Below are formation energy, volume per atom, density and minimum direct gap for 8 crystals that contain titanium. The values come from r2SCAN calculations run in the unnamed code.

| crystal | structure | formation energy (eV/atom) | volume per atom (Å³) | density (g/cm³) | minimum direct gap (eV) |
|---|---|---|---|---|---|
| Ti2Pb2N3F3 | Pmmm | -1.63 | 13.083 | 7.7 | 0.2 |
| SrTi2PbO6 | P4mm | -2.99 | 12.187 | 6.6 | 2.9 |
| Zr3TiO8 | I4/mmm | -3.50 | 10.554 | 5.9 | 2.1 |
| Ti2RuWO8 | Cm | -2.47 | 12.124 | 5.8 | 0.6 |
| TiO2 | fluorite | -3.05 | 9.180 | 4.8 | 2.2 |
| MgTiSe3 | R-3 | -1.28 | 22.241 | 4.6 | 0.9 |
| TiGe | zinc blende | 0.34 | 24.667 | 4.1 | 0.5 |
| TiSiO4 | P2_1 | -3.09 | 20.456 | 1.9 | 4.6 |

Of all entries, TiGe shows the largest volume per atom (24.667 Å³) and TiO2 the smallest (9.180 Å³). Crystals with a higher formation energy mostly have a larger volume per atom as well. Ti2RuWO8 and TiSiO4 go against this. Ti2RuWO8 has the higher formation energy (-2.47 eV/atom against -3.09 eV/atom), yet its volume per atom is smaller: 12.124 Å³ against 20.456 Å³.